# Exercise on crystals that contain gallium: mean nearest-neighbour distance and density

Using VASP 6.6.1 at the PBE level, we computed the mean nearest-neighbour distance and density of 14 crystals that contain gallium. The table collects these results. Mind that the mean atomic mass was not calculated in the same sense as the other columns: it is fixed by the chemical formula.

| crystal | mean nearest-neighbour distance (Å) | mean atomic mass (u) | density (g/cm³) |
|---|---|---|---|
| AlGa4Sb4N (Cm) | 2.414 | 80.69 | 5.26 |
| AlGa2SbN2 (I-4m2) | 2.131 | 52.70 | 5.33 |
| Sc3GaN4 (I4/mmm) | 2.222 | 32.58 | 4.83 |
| GaCuSeS (Cc) | 2.345 | 61.08 | 4.86 |
| YGa6InN8 (P-42m) | 2.019 | 45.88 | 5.84 |
| V4GaS8 (F-43m) | 2.304 | 40.77 | 3.82 |
| Li2GaInI6 (Fm-3m) | 3.221 | 95.98 | 3.78 |
| Lu2AlGaIn2N6 (Pm) | 2.216 | 63.36 | 8.85 |
| Ga2In2AsP3 (Amm2) | 2.464 | 67.12 | 4.59 |
| ScGa3N4 (P-6m2) | 2.010 | 38.77 | 5.37 |
| Hf4AlGa (I422) | 2.801 | 135.11 | 11.17 |
| Y3GaN4 (P3m1) | 2.162 | 49.06 | 4.90 |
| Mn3Ga2Co6Ge (P-3m1) | 2.460 | 60.87 | 8.64 |
| Ga3Ge2 (P4/mbm) | 2.823 | 70.89 | 5.96 |

Crystals with a larger mean nearest-neighbour distance mostly have a higher mean atomic mass as well, although this is a tendency rather than a strict rule. The tendency does not hold for Sc3GaN4 and AlGa2SbN2. The mean nearest-neighbour distance of Sc3GaN4 is larger, 2.222 Å against 2.131 Å, but its mean atomic mass, 32.58 u, is lower than that of AlGa2SbN2, 52.70 u. The mean nearest-neighbour distance ranges from 2.010 Å for ScGa3N4 to 3.221 Å for Li2GaInI6. With a mean nearest-neighbour distance of 2.801 Å and 2.823 Å, Hf4AlGa and Ga3Ge2 are almost alike in this respect. Their mean atomic mass is not: 135.11 u against 70.89 u.